For 12 crystals that contain oxygen, we calculated the shear modulus, mean nearest-neighbour distance, band gap and density. The calculations used PBE+D3(BJ) and were carried out in VASP. Measured band gaps are usually larger than those that PBE+D3(BJ) predicts.

| crystal | shear modulus (GPa) | mean nearest-neighbour distance (Å) | band gap (eV) | density (g/cm³) |
|---|---|---|---|---|
| WO2 (fluorite) | 47.08 | 2.13 | 0.00 | 12.016 |
| Bi2Te2O (P4/nmm) | 17.18 | 2.73 | 0.55 | 8.238 |
| MgPbO2 (P4mm) | 17.56 | 2.11 | 1.66 | 6.521 |
| CdO (zinc blende) | 14.70 | 2.22 | 0.00 | 6.372 |
| MgSn5O6 (Pmm2) | 22.54 | 2.15 | 0.18 | 5.673 |
| ZnO (P4_2/mnm) | 31.26 | 1.96 | 0.77 | 5.320 |
| CeZrS2O2 (R3m) | 21.32 | 2.36 | 1.11 | 5.008 |
| CdH2O2 (P-3m1) | 23.78 | 1.25 | 1.66 | 4.853 |
| AlHO2 (Pnnm) | 161.15 | 1.39 | 6.14 | 3.576 |
| AlHO2 (Pmmn) | 51.88 | 1.43 | 5.06 | 3.094 |
| SiO2 (P3_221) | 41.27 | 1.62 | 5.82 | 2.627 |
| SiO2 (I4/mcm) | 27.41 | 1.67 | 4.77 | 2.596 |

The shear modulus is highest for AlHO2 (Pnnm) (161.15 GPa) and lowest for CdO (14.70 GPa). In most cases, the crystals with the larger mean nearest-neighbour distance show the lower shear modulus. Compare WO2 with CdH2O2. The mean nearest-neighbour distance is 2.13 Å for WO2 and 1.25 Å for CdH2O2. The shear modulus is 47.08 GPa for WO2 and 23.78 GPa for CdH2O2. So WO2 has the larger mean nearest-neighbour distance but the higher shear modulus.